Table of density, formation energy and mean nearest-neighbour distance for crystals that contain copper

The table lists the density, formation energy and mean nearest-neighbour distance of 8 crystals that contain copper, calculated with PBEsol in VASP. The mean atomic mass is given by the composition alone and requires no calculation of the crystal.

```json
[
  {"crystal": "CuSiO3", "structure": "R32", "density (g/cm³)": 5.30, "formation energy (eV/atom)": -1.76, "mean atomic mass (u)": 28, "mean nearest-neighbour distance (Å)": 1.829},
  {"crystal": "VCu3O4", "structure": "I-42m", "density (g/cm³)": 5.61, "formation energy (eV/atom)": -1.24, "mean atomic mass (u)": 38, "mean nearest-neighbour distance (Å)": 1.857},
  {"crystal": "AlCuSeS", "structure": "I2_12_12_1", "density (g/cm³)": 4.26, "formation energy (eV/atom)": -0.71, "mean atomic mass (u)": 50, "mean nearest-neighbour distance (Å)": 2.304},
  {"crystal": "Cu3AgP4Se4", "structure": "Pm", "density (g/cm³)": 5.17, "formation energy (eV/atom)": -0.10, "mean atomic mass (u)": 62, "mean nearest-neighbour distance (Å)": 2.252},
  {"crystal": "TiCu7", "structure": "P-6m2", "density (g/cm³)": 8.54, "formation energy (eV/atom)": 0.03, "mean atomic mass (u)": 62, "mean nearest-neighbour distance (Å)": 2.541},
  {"crystal": "GaCuHg2S4", "structure": "Aem2", "density (g/cm³)": 6.38, "formation energy (eV/atom)": -0.38, "mean atomic mass (u)": 83, "mean nearest-neighbour distance (Å)": 2.342},
  {"crystal": "Ga6CuPt", "structure": "P-6m2", "density (g/cm³)": 8.42, "formation energy (eV/atom)": -0.12, "mean atomic mass (u)": 85, "mean nearest-neighbour distance (Å)": 2.574},
  {"crystal": "Cu4Ag5", "structure": "I4/mmm", "density (g/cm³)": 10.17, "formation energy (eV/atom)": 0.09, "mean atomic mass (u)": 88, "mean nearest-neighbour distance (Å)": 2.600}
]
```

Of all entries, the highest formation energy belongs to Cu4Ag5 (0.09 eV/atom) and the lowest formation energy to CuSiO3 (-1.76 eV/atom). The mean nearest-neighbour distance and the formation energy tend to rise together in this table. Take GaCuHg2S4 and Cu3AgP4Se4. The mean nearest-neighbour distance of GaCuHg2S4 is larger, 2.342 Å against 2.252 Å, but its formation energy, -0.38 eV/atom, is lower than that of Cu3AgP4Se4, -0.10 eV/atom. These calculations do not show whether every crystal listed can actually be made. Some are known only on paper.